Lattice parameters a of crystals of space group P-62m that contain phosphorus

The lattice parameters a in the following table were computed in MACE with MACE-MPA-0, for 11 crystals of space group P-62m that contain phosphorus. The mean atomic mass in the table is not a result of the calculations. It follows directly from the formula.

| crystal | a (Å) | mean atomic mass (u) |
|---|---|---|
| Hf2P | 7.14 | 129.32 |
| HfMoP | 6.88 | 101.80 |
| TaGaP | 6.96 | 93.88 |
| NbGaP | 6.93 | 64.53 |
| CoNiMo2P2 | 5.83 | 61.91 |
| Mn3Co3AsP2 | 5.91 | 53.16 |
| VGaP | 6.53 | 50.55 |
| FeCuP | 5.93 | 50.12 |
| Ni2P | 5.86 | 49.45 |
| MnCoP | 5.81 | 48.28 |
| MnNiP | 5.83 | 48.20 |

There is a general tendency for the mean atomic mass and the lattice parameter a to rise together, though not in every case. This does not hold for CoNiMo2P2 and FeCuP. Although CoNiMo2P2 has a higher mean atomic mass, 61.91 u against 50.12 u, its lattice parameter a of 5.83 Å is smaller than the 5.93 Å of FeCuP. For the 3 crystals that contain nickel, the average lattice parameter a is 5.84 Å. For all the others it is 6.51 Å.